**Lattice parameter a and density of crystals of space group Pm that contain molybdenum**

Below are the lattice parameter a and density of 15 crystals of space group Pm that contain molybdenum. Each value was computed with PBEsol in Quantum ESPRESSO 7.5.

| crystal | a (Å) | density (g/cm³) |
|---|---|---|
| HfMoO5 | 6.4607 | 6.569 |
| TiMoCN | 5.2139 | 7.168 |
| Hf2WMoO10 | 6.4249 | 7.398 |
| NbMo3Si3Ge | 5.3573 | 7.414 |
| HfTiMo2Si4 | 4.8852 | 7.443 |
| TiMo3Ge8 | 6.3692 | 8.092 |
| NbMo2CN2 | 5.0584 | 8.258 |
| Mo4SiGe7 | 6.2789 | 8.357 |
| CrMo3CN3 | 5.5070 | 8.642 |
| W2Mo2Si5Ge3 | 4.5849 | 9.152 |
| ZrPt4MoSi6 | 5.4995 | 10.346 |
| NbPt4MoSi6 | 5.4668 | 10.663 |
| Hf3Nb2Mo3N8 | 5.0548 | 10.895 |
| Ta2WMoCN | 4.7170 | 14.490 |
| Pt3Ir5WMo7 | 6.5608 | 17.028 |

Sorted by density, the crystals show no systematic order in lattice parameter a. Among the 5 crystals that contain nitrogen, the lattice parameter a averages 5.1102 Å, and among the others it averages 5.7888 Å.